Using SIESTA, the bulk modulus and lattice parameter a of the 6 crystals of space group Pm-3m that contain oxygen collected in this table were computed with optB88-vdW. Mean atomic masses were obtained from the formulas and are not outputs of the calculations.

| crystal | bulk modulus (GPa) | a (Å) | mean atomic mass (u) |
|---|---|---|---|
| SnPb3O | 53.06 | 5.1276 | 151.26 |
| Sr3SnO | 49.53 | 5.1437 | 79.51 |
| ZnCd3O4 | 155.02 | 4.6512 | 58.33 |
| Ca3SnO | 58.77 | 4.8152 | 50.99 |
| Zn3CdO4 | 168.51 | 4.4451 | 46.57 |
| Mg3ZnO4 | 151.60 | 4.2737 | 25.29 |

At the upper end of the range of lattice parameter a lies Sr3SnO with 5.1437 Å, and at the lower end Mg3ZnO4 with 4.2737 Å. There is a general tendency for the lattice parameter a to be larger where the mean atomic mass is higher. One deviation concerns SnPb3O and Sr3SnO, where the mean atomic mass is higher for SnPb3O (151.26 u, compared with 79.51 u for Sr3SnO) but the lattice parameter a of SnPb3O (5.1276 Å) is smaller than that of Sr3SnO (5.1437 Å). Averaged over the 3 entries that contain zinc, the lattice parameter a is 4.4567 Å, whereas the remaining crystals average 5.0288 Å.